Crystals of space group Fm-3m: density, formation energy and volume per atom

Calculations with MACE-MPA-0 in MACE 0.3.16 gave the density, formation energy and volume per atom listed here. The table holds 9 crystals of space group Fm-3m. Note on the mass column: it is taken from the formula, not from the calculations.

```
crystal    density (g/cm³)  mean atomic mass (u)  formation energy (eV/atom)  volume per atom (Å³)
Sr2OsGeO6             7.25                 53.41                       -2.05                 12.23
LiRePb2O6             9.06                 70.35                       -1.60                 12.89
ScPb2BiO6             8.66                 76.43                       -1.72                 14.66
Ba2ZrHfO6             7.02                 64.04                       -3.45                 15.14
SrIrPb2O6             8.29                 79.02                       -1.35                 15.83
KW3                  13.67                147.65                        1.75                 17.93
Mg7Mn                 2.18                 28.13                        0.10                 21.46
Cd6Mo                 8.35                110.06                        0.18                 21.89
LiTlCl3               3.11                 63.53                       -0.98                 33.92
```

As a rule, a larger volume per atom comes with a higher formation energy. The rule is not strict. Compare LiTlCl3 with KW3. LiTlCl3 has the larger volume per atom: 33.92 Å³ against 17.93 Å³. Its formation energy is lower, though: -0.98 eV/atom against 1.75 eV/atom. LiTlCl3 has the largest volume per atom, at 33.92 Å³. Sr2OsGeO6 has the smallest, at 12.23 Å³.

A caveat: calculations of this kind cannot tell us if every crystal here can be made. Some are known only on paper.